The work function and density of states near the Fermi level of films with (110) faces that contain magnesium

Below are 10 films with (110) faces that contain magnesium. For each, the work function and density of states near the Fermi level were calculated. The calculations used PBEsol in VASP.

| crystal | crystal structure | film | work function (eV) | DOS within 0.2 eV of the Fermi level (states/eV per atom) |
|---|---|---|---|---|
| MgSc2Al(110) | – | 7 Å, Mg at the surface | 4.01 | 0.940 |
| LiMg(110) | CsCl type | 9.7 Å | 3.57 | 0.504 |
| Mg2InCd(110) | – | 9 Å, Cd at the surface | 3.96 | 0.496 |
| MgCr4Al(110) | – | 8 Å, Mg at the surface | 4.26 | 1.154 |
| Mg5Ni2O7(110) | – | 10 Å, Ni at the surface | 5.65 | 0.323 |
| MgSc6Al3Ag2(110) | – | 7 Å, Ag at the surface | 3.82 | 0.874 |
| LaMg3(110) | Fm-3m | 7.9 Å | 3.61 | 0.840 |
| Mg2InAg(110) | – | 9 Å, Ag at the surface | 3.62 | 0.381 |
| MgGaNi2(110) | Heusler | 6.2 Å | 4.37 | 0.581 |
| LiMg2Pt(110) | Heusler | 6.8 Å | 3.87 | 0.449 |

In work function, Mg5Ni2O7(110) leads the table with 5.65 eV. LiMg(110) comes last with 3.57 eV. Knowing the density of states near the Fermi level of a crystal in this table says little about its work function.